## Minimum direct gap, ionisation energy and electron affinity of films with (11-20) faces

11 films with (11-20) faces with their minimum direct gap, ionisation energy and electron affinity, calculated with BLYP in SIESTA 5.4.2. Crystal structures relaxed with PBEsol before these calculations.

| crystal | crystal structure | film | minimum direct gap (eV) | ionisation energy (eV) | electron affinity (eV) |
|---|---|---|---|---|---|
| ScAlN2(11-20) | R-3m | 6.1 Å | 1.795 | 3.4 | 2.115 |
| LuYO3(11-20) | P3m1 | 3.6 Å | 3.299 | 4.3 | 1.213 |
| Al4C3(11-20) | R-3m | 8.3 Å | 1.253 | 4.3 | 3.284 |
| Ga3SbAsP(11-20) | P3m1 | 8.1 Å | 1.294 | 4.5 | 3.492 |
| GaAlAs2(11-20) | R3m | 16.0 Å | 1.217 | 4.8 | 3.672 |
| GaInAs2(11-20) | P3m1 | 6.2 Å | 1.316 | 4.9 | 4.004 |
| ZnTe(11-20) | wurtzite | 6.4 Å | 2.550 | 5.1 | 2.686 |
| MgCdSeS(11-20) | P3m1 | 4.2 Å | 3.010 | 6.1 | 3.083 |
| ScInO3(11-20) | R3c | 5.4 Å | 2.051 | 6.2 | 4.101 |
| Y3Al3Se2O7(11-20) | – | 8 Å, Se at the surface | 2.695 | 6.7 | 4.068 |
| Li2NbBiO6(11-20) | R-3 | 10.4 Å | 0.919 | 6.9 | 6.044 |

Electron affinity ranges from 1.213 eV for LuYO3(11-20) to 6.044 eV for Li2NbBiO6(11-20). Mostly, a crystal with a larger electron affinity also has a higher ionisation energy. Ga3SbAsP(11-20) and ZnTe(11-20) go against this. Ga3SbAsP(11-20) has the larger electron affinity (3.492 eV against 2.686 eV) but a lower ionisation energy (4.5 eV against 5.1 eV). A further exception: although the electron affinity of GaAlAs2(11-20) (3.672 eV) is larger than that of MgCdSeS(11-20) (3.083 eV), the ionisation energy of GaAlAs2(11-20) (4.8 eV) is lower than that of MgCdSeS(11-20) (6.1 eV). Despite close electron affinity values of 4.004 eV and 4.068 eV, GaInAs2(11-20) and Y3Al3Se2O7(11-20) differ clearly in ionisation energy: 4.9 eV and 6.7 eV.